In this example we computed the Young's modulus, density and bulk modulus of 10 crystals of three elements. Every calculation used SevenNet-l3i5+D3(BJ) and was run in SevenNet 0.13.0.

| crystal | structure | Young's modulus (GPa) | density (g/cm³) | bulk modulus (GPa) |
|---|---|---|---|---|
| Sc5GaN6 | P2/m | 318 | 4.8 | 210.24 |
| GaIn2Sb3 | Cc | 37 | 5.6 | 41.63 |
| ScAlO3 | R3 | 247 | 4.0 | 199.63 |
| Zr2Hf3S10 | C2/m | 69 | 5.3 | 44.44 |
| GePbO4 | Cmmm | 177 | 8.0 | 154.89 |
| GaNO4 | I-4 | 51 | 3.7 | 51.14 |
| KTaO3 | cubic perovskite | 290 | 6.9 | 190.36 |
| AlIn3As4 | P3m1 | 60 | 5.1 | 57.35 |
| AlB5As6 | P-6m2 | 57 | 3.9 | 47.25 |
| BaTa2O6 | Pbam | 168 | 7.8 | 128.24 |

The highest Young's modulus in the table belonged to Sc5GaN6, with 318 GPa, and the lowest to GaIn2Sb3, with 37 GPa. When we sorted the crystals by Young's modulus, the bulk modulus mostly rose along with it: where the Young's modulus was higher, the bulk modulus was usually higher too. The trend did not hold for every pair. Zr2Hf3S10 had the higher Young's modulus (69 GPa against 51 GPa), yet its bulk modulus (44.44 GPa) was lower than that of GaNO4 (51.14 GPa).